**Crystals that contain molybdenum: volume per atom, formation energy and density**

Below are 8 crystals that contain molybdenum. For each one, the table gives volume per atom, formation energy and density. The values come from r2SCAN+rVV10 calculations in the unnamed code. These calculations do not show whether all of these crystals can be made. Some exist only on paper.

| crystal | volume per atom (Å³) | formation energy (eV/atom) | density (g/cm³) |
|---|---|---|---|
| MoO3 (P6/mmm) | 14.81 | -1.97 | 4.04 |
| Nb3MoS8 (Imm2) | 19.33 | -1.22 | 4.52 |
| MoSnS4 (P2/m) | 20.91 | -0.58 | 4.54 |
| TiTaMo2S8 (Pmm2) | 18.74 | -1.17 | 5.00 |
| Mo4TeS7 (Cm) | 19.07 | -0.96 | 5.34 |
| TiMo3Te8 (P-6m2) | 26.20 | -0.40 | 7.16 |
| Co3Mo3Si2Ge2 (Pm) | 13.80 | -0.10 | 8.01 |
| RuMo3CN3 (P3m1) | 10.07 | -0.20 | 9.13 |

Co3Mo3Si2Ge2 has the highest formation energy, at -0.10 eV/atom. MoO3 has the lowest, at -1.97 eV/atom. Sort the crystals by formation energy. The density then mostly rises along the list. So a higher formation energy tends to go with a higher density. MoSnS4 and TiTaMo2S8 are one exception. The formation energy of MoSnS4 is higher (-0.58 eV/atom against -1.17 eV/atom). But its density is lower (4.54 g/cm³ against 5.00 g/cm³).